# Elastic constant C12, elastic constant C13 and shear modulus across crystals of space group R-3m

The table lists the elastic constant C12, elastic constant C13 and shear modulus of 18 crystals of space group R-3m, calculated with MACE-MPA-0 in MACE 0.3.16.

```
crystal     C12 (GPa)  C13 (GPa)  shear modulus (GPa)
NaCu3O2         74.48         59                  6.1
LiAg3O2         60.26         53                  6.9
MgPb6Se7        30.29         36                 21.4
Lu4MgZnPd2      61.83         56                 26.5
AlAuS2          44.24         54                 31.0
MgGa2N2         59.34         10                 45.2
Sc2AsSe         34.94         45                 51.0
Fe3Ni2         142.52         83                 51.3
TiCo4Mo        139.01        112                 78.2
Hf2Al3Pd        80.08         85                 80.7
YSc2Ga2N5      129.91         91                 82.5
Ni3Pd          148.66        122                 86.3
HfTaO4         198.83        255                 88.6
Hf8BN3O4       156.47        156                 89.3
MoSiN2         221.20        164                118.9
Ti2Co3Pt3      164.37        136                124.0
Zr4Ti2NbN7     169.89        198                125.7
Ge5SnN8        117.84         84                128.3
```

A higher shear modulus tends to go with a higher elastic constant C13. Compare MgGa2N2 with NaCu3O2: MgGa2N2 has the higher shear modulus (45.2 GPa versus 6.1 GPa) but the lower elastic constant C13 (10 GPa versus 59 GPa). Likewise, Ge5SnN8 shows a higher shear modulus than HfTaO4 (128.3 GPa versus 88.6 GPa) and still has an elastic constant C13 (84 GPa) that is lower than that of HfTaO4 (255 GPa). The shear modulus ranges from 6.1 GPa for NaCu3O2 to 128.3 GPa for Ge5SnN8. The 3 crystals that contain titanium have a mean shear modulus of 109.3 GPa, the others one of 60.9 GPa.